The table lists the lattice parameter a, density of states near the Fermi level, elastic constant C12 and Drude plasma energy of 16 crystals of space group Pm-3m that contain oxygen, calculated with PBEsol in the unnamed code.

```
crystal,a (Å),DOS within 0.2 eV of the Fermi level (states/eV per atom),C12 (GPa),Drude plasma energy (eV)
Y3GaO,4.642,0.5,51,4.060
Y3InO,4.720,0.6,54,3.914
Y3AlO,4.674,0.6,52,4.059
MgSc3O,4.442,0.6,55,2.852
Sc3GaO,4.302,0.6,59,3.686
La3GaO,4.941,0.6,40,4.180
Sc3InO,4.393,0.6,64,3.496
Sc3AlO,4.337,0.6,65,3.714
La3InO,5.012,0.6,43,3.933
Hf4O,4.450,0.7,105,4.813
Ba3GaO,5.348,0.9,24,3.433
La3SnO,4.990,1.0,47,4.799
Ba3MgO,5.497,1.0,25,3.365
Sc3CuO,4.284,1.0,65,2.693
Ba3ZnO,5.370,1.0,25,3.686
Y3ScO,4.801,1.2,63,3.323
```

As a rule, though not without exception, the crystals with a higher elastic constant C12 show a smaller lattice parameter a. The tendency does not hold for Hf4O compared with Sc3GaO. Although the elastic constant C12 of Hf4O is higher, 105 GPa as opposed to 59 GPa, its lattice parameter a of 4.450 Å is larger than the 4.302 Å of Sc3GaO.